Calculated change in volume per atom and substitution energy of point defects in crystals that contain selenium

The table lists the change in volume per atom and substitution energy of 12 point defects in crystals that contain selenium, calculated with r2SCAN+D3(BJ) in GPAW.

```
crystal     crystal structure                      defect  change in volume (%)  substitution energy (eV)
Hf2Se3S                  P3m1  Bi-doped, cell of 24 atoms                  2.63                     3.738
HfSeS                    P3m1  Al-doped, cell of 24 atoms                 -2.49                     3.264
Mo2Se3S                  P3m1   I-doped, cell of 24 atoms                  1.85                     1.716
W2TeSe2S                 P3m1  Br-doped, cell of 24 atoms                  0.78                     1.498
MoSe2                     R3m  As-doped, cell of 36 atoms                 -1.15                     1.475
Mo2TeSeS2                P3m1   I-doped, cell of 24 atoms                  0.03                     1.086
ZrSnSe4                 P-3m1  Bi-doped, cell of 24 atoms                  1.64                     1.064
Mo2TeSe2S                P3m1  Sb-doped, cell of 36 atoms                 -0.32                     0.924
HfSe2               CdI2 type   I-doped, cell of 27 atoms                  1.72                     0.608
Ta2W2TeSe7                 Cm   I-doped, cell of 24 atoms                  1.71                     0.328
TaMoTe2Se2               P3m1   I-doped, cell of 24 atoms                  0.26                    -0.537
GeSeS                    P3m1  Ta-doped, cell of 27 atoms                  2.46                    -2.426
```

The substitution energy ranges from -2.426 eV for Ta-doped GeSeS to 3.738 eV for Bi-doped Hf2Se3S. Sorting by substitution energy leaves the change in volume per atom without any clear pattern. For the 3 crystals that contain hafnium, the mean substitution energy is 2.537 eV. For the rest it is 0.570 eV.